### A comparison of crystals of space group P4mm by band gaps

For this report I calculated the band gaps of 8 crystals of space group P4mm with PBEsol+D3(BJ), using GPAW 26.7.0, and the results are collected in the table. Before these calculations, I had relaxed the crystal structures with PBE+D3(BJ). I added the mean atomic mass for comparison. It is taken from the formula and is not an output of the calculations.

```
crystal,band gap (eV),mean atomic mass (u)
Ca2CdSnCl8,1.79,50
ZnSnO2,1.39,54
CdPb3O4,1.29,100
CdSn3O4,0.34,67
ZnCdSnO3,0.24,57
CdCuSnO3,0.00,57
Zn3CdO4,0.00,47
CuSnO2,0.00,54
```

For these crystals, knowing the band gap does not tell me much about the mean atomic mass.